Calculated outward shift of the neighbours, maximum shift of a host atom, defect formation energy and maximum gap near the Fermi level for sulfur vacancies

The 8 sulfur vacancies in this table are compared by outward shift of the neighbours, maximum shift of a host atom, defect formation energy and maximum gap near the Fermi level. The calculations used r2SCAN+D4 and were run in the unnamed code.

| crystal | crystal structure | defect | mean outward shift of neighbours (Å) | max. shift of a host atom (Å) | defect formation energy (eV) | max. gap near the Fermi level (eV) |
|---|---|---|---|---|---|---|
| Zn3HgS4 | Pm | S vacancy (site 3 of 4), +2% biaxial strain in the (010) plane, cell of 31 atoms | 0.0 | 0.638 | 4.4 | 1.7 |
| Zn7Te4S3 | Imm2 | S vacancy (site 2 of 2), cell of 27 atoms | 0.0 | 0.576 | 3.8 | 1.2 |
| KBiS2 | R-3m | S vacancy, cell of 27 atoms | 0.0 | 0.193 | 2.6 | 1.3 |
| Ga3InS4 | P3m1 | S vacancy (site 3 of 4), cell of 31 atoms | -0.1 | 0.141 | 3.6 | 0.6 |
| In4Te2SeS | P3m1 | S vacancy, cell of 31 atoms | -0.2 | 0.197 | 3.1 | 0.4 |
| Al2S3 | R-3c | S vacancy, cell of 39 atoms | -0.2 | 0.604 | 4.4 | 2.4 |
| ZnCd5Se3S3 | P3m1 | S vacancy (site 1 of 3), cell of 47 atoms | -0.2 | 0.801 | 3.1 | 1.4 |
| Zn4SeS3 | P-43m | S vacancy, cell of 31 atoms | -0.3 | 0.321 | 4.4 | 2.2 |

- There is a general tendency for the maximum gap near the Fermi level to be larger where the defect formation energy is higher.
- Compare the S vacancy in Zn7Te4S3 (defect formation energy 3.8 eV, maximum gap near the Fermi level 1.2 eV) with the S vacancy in ZnCd5Se3S3 (defect formation energy 3.1 eV, maximum gap near the Fermi level 1.4 eV). The defect formation energy is higher for the S vacancy in Zn7Te4S3, but the maximum gap near the Fermi level is smaller, contrary to the tendency.
- The maximum gap near the Fermi level ranges from 0.4 eV for the S vacancy in In4Te2SeS to 2.4 eV for the S vacancy in Al2S3.

Energies of the defects refer to the neutral state and to exchange of atoms with the pure elements.